Crystals that contain gallium: mean nearest-neighbour distance, effective electron mass and effective hole mass

For this exercise I calculated the mean nearest-neighbour distance, effective electron mass and effective hole mass of 15 crystals that contain gallium with PBEsol, running the unnamed code, and collected the results in the table below. Only the mean atomic mass is not a calculated result here. The formula determines it.

| crystal | structure | mean atomic mass (u) | mean nearest-neighbour distance (Å) | electron mass (mₑ) | hole mass (mₑ) |
|---|---|---|---|---|---|
| LuGaO3 | R-3c | 58.5 | 2.0001 | 0.373 | 1.076 |
| NaMgGaO3 | C2/c | 27.5 | 1.9336 | 0.315 | 2.270 |
| AlGa3O6 | R3 | 33.2 | 1.9071 | 0.273 | 1.457 |
| YAl2GaN4 | Pm | 33.6 | 1.9308 | 0.260 | 2.282 |
| AlGa2BP4 | P3m1 | 37.6 | 2.2097 | 0.233 | 0.306 |
| AlGa10InAs2P10 | P1 | 54.1 | 2.3168 | 0.229 | 0.208 |
| Al3GaIn2N6 | P1 | 38.7 | 1.9407 | 0.214 | 0.530 |
| AlGa5As3P3 | Cm | 57.8 | 2.3820 | 0.103 | 0.171 |
| NaGa2AgTe4 | I-4 | 97.6 | 2.6861 | 0.096 | 0.220 |
| LiGa3As2Se2 | P-4m2 | 65.5 | 2.4474 | 0.080 | 0.208 |
| AlGa3As3P | Pmm2 | 61.5 | 2.4217 | 0.072 | 0.152 |
| Ga3CuP2Se2 | P-4m2 | 61.6 | 2.3609 | 0.067 | 0.188 |
| GaCd2AgSe3S | Cm | 83.9 | 2.4265 | 0.063 | 0.185 |
| GaIn6P7 | R3m | 69.7 | 2.5018 | 0.060 | 0.128 |
| Al2Ga2Sb3As | Cm | 79.2 | 2.5535 | 0.049 | 0.100 |

Of all entries, LuGaO3 has the largest effective electron mass, at 0.373 mₑ, and Al2Ga2Sb3As the smallest, at 0.049 mₑ. I see a tendency for effective hole mass and effective electron mass to go up together, with some exceptions. Not every pair fits. The effective electron mass of YAl2GaN4 is smaller than that of LuGaO3 (0.260 mₑ against 0.373 mₑ), although the effective hole mass of YAl2GaN4 is larger (2.282 mₑ against 1.076 mₑ). LiGa3As2Se2 and AlGa5As3P3 likewise go against the trend. I get 0.208 mₑ and 0.171 mₑ for the effective hole mass of LiGa3As2Se2 and AlGa5As3P3, so LiGa3As2Se2 has the larger effective hole mass. Its effective electron mass, however, is smaller: 0.080 mₑ for LiGa3As2Se2 and 0.103 mₑ for AlGa5As3P3. Averaged over the 3 crystals that contain oxygen, the effective electron mass is 0.320 mₑ, against 0.127 mₑ for the rest.